# Calculated lattice parameter a and band gap of crystals of space group Fm-3m that contain oxygen

This entry gives the calculated lattice parameter a and band gap for 15 crystals of space group Fm-3m that contain oxygen, obtained with LDA in SIESTA.

```
crystal,a (Å),band gap (eV)
Ba2TaAlO6,7.89,3.577
Ba2ZrHfO6,8.28,3.253
Ba2YNbO6,8.34,2.959
Sr2NbAlO6,7.71,2.952
Ba2TiSnO6,8.05,2.900
Sr2ZnWO6,7.86,2.822
Ba2HfTiO6,8.06,2.414
Ba2CaMoO6,8.27,2.042
Sr2CaMoO6,8.14,1.980
Ba2LiReO6,7.97,1.858
K2TaNbO6,7.90,1.679
Cs2NbSbO6,8.17,1.038
Zn6WO8,8.53,0.000
WPb3O6,8.50,0.000
LiInW2O6,7.78,0.000
```

The 4 crystals that contain tungsten have a mean band gap of 0.706 eV, the others a mean of 2.423 eV. No clear pattern connects the band gaps in this table with the lattice parameters a.